Calculated values of formation energy and band gap are given below for 16 crystals that contain oxygen. All were obtained with PBEsol using VASP 6.6.1.

| crystal | structure | formation energy (eV/atom) | band gap (eV) |
|---|---|---|---|
| Cu2PdO4 | I4_1/a | −0.52 | 0.00 |
| CaPt4O8 | R-3m | −0.80 | 0.00 |
| Ge3CO8 | C2 | −1.52 | 3.41 |
| LaYTaNbO8 | C2 | −3.30 | 3.63 |
| Y2GaInO6 | P-3m1 | −2.39 | 1.19 |
| CaLi2GeO4 | I-42m | −2.35 | 4.21 |
| CoPbSeO | Cmcm | −0.48 | 0.00 |
| CsTe2O6 | R-3m | −1.31 | 0.43 |
| HfSiO4 | R-3m | −2.62 | 1.68 |
| NaMn3CrO8 | P-1 | −1.85 | 0.00 |
| ZrHfSn2O8 | Pmm2 | −2.47 | 2.89 |
| KZn2BO3F2 | R32 | −2.18 | 3.39 |
| LiTaO3 | C2/m | −2.73 | 4.16 |
| La4Pt3O10 | I4/mmm | −1.99 | 0.00 |
| LiNbO2 | P-6m2 | −1.96 | 0.00 |
| Hf2Cd3SnO9 | P3m1 | −2.01 | 0.19 |

The highest formation energy in the table is found for CoPbSeO (−0.48 eV/atom), the lowest for LaYTaNbO8 (−3.30 eV/atom). The band gap is mostly smaller where the formation energy is higher.

An exception is formed by Ge3CO8 and Y2GaInO6: the formation energy of Ge3CO8 (−1.52 eV/atom) is higher than that of Y2GaInO6 (−2.39 eV/atom), yet its band gap (3.41 eV) is larger than that of Y2GaInO6 (1.19 eV). The tendency is likewise not followed by CsTe2O6 and La4Pt3O10. The higher formation energy is found for CsTe2O6 (−1.31 eV/atom, compared with −1.99 eV/atom for La4Pt3O10), while the band gap of CsTe2O6, 0.43 eV, is larger than that of La4Pt3O10, 0.00 eV. A close match in the formation energy is found between Y2GaInO6 and CaLi2GeO4 (−2.39 eV/atom and −2.35 eV/atom). Their band gaps, 1.19 eV and 4.21 eV, are clearly apart.